Table of formation energy and density for crystals that contain niobium

This table contains formation energy and density of 9 crystals that contain niobium, computed at the PBEsol level with VASP.

```json
[
  {"crystal": "LaTiTaNbO8", "structure": "P2", "formation energy (eV/atom)": -3.025, "density (g/cm³)": 6.6},
  {"crystal": "NbVN2", "structure": "Fdd2", "formation energy (eV/atom)": -1.334, "density (g/cm³)": 7.5},
  {"crystal": "TiNb2MoN4", "structure": "P2/m", "formation energy (eV/atom)": -1.208, "density (g/cm³)": 7.9},
  {"crystal": "TaNb5N6", "structure": "R3", "formation energy (eV/atom)": -0.926, "density (g/cm³)": 7.9},
  {"crystal": "Hf2TaNbC4", "structure": "Imma", "formation energy (eV/atom)": -0.867, "density (g/cm³)": 12.2},
  {"crystal": "ZrNbC2", "structure": "P4/nmm", "formation energy (eV/atom)": -0.775, "density (g/cm³)": 7.3},
  {"crystal": "TiNbNi4", "structure": "F-43m", "formation energy (eV/atom)": -0.285, "density (g/cm³)": 8.5},
  {"crystal": "Nb3Ni4", "structure": "I4/mmm", "formation energy (eV/atom)": -0.205, "density (g/cm³)": 9.0},
  {"crystal": "Nb3W4", "structure": "C2/m", "formation energy (eV/atom)": -0.071, "density (g/cm³)": 14.7}
]
```

Of the listed crystals, Nb3W4 has the highest formation energy, at -0.071 eV/atom, and LaTiTaNbO8 the lowest, at -3.025 eV/atom. Crystals with a higher density mostly have a higher formation energy as well. One exception is given by TiNb2MoN4 and ZrNbC2, with values of density of 7.9 g/cm³ and 7.3 g/cm³ and values of formation energy of -1.208 eV/atom and -0.775 eV/atom. Here the crystal with the higher density, TiNb2MoN4, has the lower formation energy. Among the listed crystals, 3 contain tantalum. Their mean formation energy is -1.606 eV/atom, compared with -0.646 eV/atom for the rest.